The table lists the band gap, mean nearest-neighbour distance, density and formation energy of 10 crystals of space group Pmc2_1, all calculated with LDA in GPAW.

```
crystal    band gap (eV)  mean nearest-neighbour distance (Å)  density (g/cm³)  formation energy (eV/atom)
PdPtSi2            0.000                                2.407            10.25                      -0.670
Ni3PtGe4           0.000                                2.335            10.17                      -0.418
NiPtSi2            0.000                                2.301             9.83                      -0.657
NiPdSiGe           0.000                                2.330             8.17                      -0.509
Cs2SnPbI6          1.997                                3.224             5.53                      -1.319
Cs2GePbI6          2.022                                3.154             5.53                      -1.262
Zn2SeS             1.694                                2.319             5.04                      -0.782
Ga2AsP             0.915                                2.373             4.82                      -0.338
MgZnO2             2.175                                1.940             4.45                      -2.320
Al2AsP             1.543                                2.375             3.13                      -0.533
```

Of the crystals in the table, Cs2SnPbI6 had the largest mean nearest-neighbour distance, at 3.224 Å, and MgZnO2 the smallest, at 1.940 Å. The mean nearest-neighbour distance and the density appeared unrelated across the table. The mean nearest-neighbour distance of NiPdSiGe, 2.330 Å, was close to that of Zn2SeS, 2.319 Å. Their densities differed clearly, however: 8.17 g/cm³ against 5.04 g/cm³.